The table lists the band gap and effective hole mass of 8 crystals of space group Imm2, calculated with SCAN in VASP. Before these calculations, all structures had been relaxed with r2SCAN.

| crystal | band gap (eV) | hole mass (mₑ) |
|---|---|---|
| Mg2SiH2O5 | 4.961 | 6.6 |
| LaSc3O6 | 4.136 | 1.1 |
| LaSc3S6 | 1.393 | 0.6 |
| LaSc3Se6 | 1.007 | 0.5 |
| NaLi2Lu3Rh3Sb3 | 0.344 | 0.2 |
| MgZnHgTe3 | 0.835 | 0.2 |
| Al5GaIn2As8 | 1.004 | 0.2 |
| AlIn2As2P | 0.893 | 0.2 |

Of all entries, Mg2SiH2O5 reaches the largest band gap (4.961 eV) and NaLi2Lu3Rh3Sb3 the smallest (0.344 eV). Where the effective hole mass is larger, the band gap is usually larger too.